### Change in volume per atom and distance to the site's neighbours computed for a set of point defects in crystals that contain sulfur

The values of change in volume per atom and distance to the site's neighbours shown here for 13 point defects in crystals that contain sulfur were obtained from calculations with PBE, run in the unnamed plane-wave code.

```
crystal,crystal structure,defect,change in volume (%),mean distance to neighbours (Å)
ZnSiCS,R3m,"As-doped, cell of 28 atoms",10.0,2.291
Mg4ZnHgSe2S4,Cm,"I-doped, cell of 24 atoms",5.3,2.937
Zn6SeS5,Cm,"Sb-doped, cell of 24 atoms",3.4,2.569
Zr2Sn2SeS7,Cm,"As-doped, cell of 24 atoms",2.7,2.794
Pb4SeS3,R-3m,"Br-doped, cell of 32 atoms",1.6,3.191
ZnHgSiS4,I-4,"Ge-doped, cell of 56 atoms",0.4,2.245
AlInHgSe2S2,C2,"Ga-doped, cell of 35 atoms",-0.1,2.435
MgCdS2,P3m1,"Ga-doped, cell of 36 atoms",-0.2,2.457
KYS2,R-3m,"Cl-doped, cell of 52 atoms",-0.2,2.952
FeCu2GeS4,I-42m,"Al-doped, cell of 32 atoms",-0.2,2.283
Cd3SeS2,I-4m2,"P-doped, cell of 30 atoms",-0.8,2.530
Mg4Te3S,P3m1,"Se-doped, cell of 32 atoms",-1.6,2.617
SnPbTeS,R3m,"As-doped, cell of 28 atoms",-1.7,3.011
```

The change in volume per atom ranges from -1.7 % for As-doped SnPbTeS to 10.0 % for As-doped ZnSiCS. In this table, distance to the site's neighbours and change in volume per atom show no clear relation to each other.